This file holds distance to the site's neighbours, change in volume per atom and maximum gap near the Fermi level for 12 tin-doped crystals that contain oxygen. The values come from PBEsol calculations run in VASP 6.6.1.

```
crystal    crystal structure                      defect  mean distance to neighbours (Å)  change in volume (%)  max. gap near the Fermi level (eV)
MgZnAl4O8              F-43m  Sn-doped, cell of 28 atoms                           2.1661                 5.411                               2.996
ZnAl2O4               spinel  Sn-doped, cell of 28 atoms                           2.1541                 5.306                               2.803
BaSrTi2O6                 Cm  Sn-doped, cell of 30 atoms                           2.0504                 1.980                               2.168
SrTiO3                I4/mcm  Sn-doped, cell of 40 atoms                           2.0324                 1.522                               2.001
Sr2HfTiO6               I4/m  Sn-doped, cell of 40 atoms                           2.0382                 1.465                               2.847
HfTiO4                I4_1md  Sn-doped, cell of 36 atoms                           2.0641                 1.426                               2.370
GaInO3                   R3c  Sn-doped, cell of 40 atoms                           2.1195                 1.078                               1.463
Zr3HfO8                 Pmm2  Sn-doped, cell of 24 atoms                           2.0111                 0.837                               3.869
HfO2                P4_2/nmc  Sn-doped, cell of 24 atoms                           2.2366                 0.519                               4.130
MgZn2CdO4                R3m  Sn-doped, cell of 32 atoms                           2.1511                 0.516                               0.429
AgSbO3                 Fd-3m  Sn-doped, cell of 40 atoms                           2.0544                 0.036                               0.271
Pb3O4               P4_2/mbc  Sn-doped, cell of 28 atoms                           2.0989                -1.495                               1.213
```

Knowing the maximum gap near the Fermi level of a crystal here does not help predict its distance to the site's neighbours.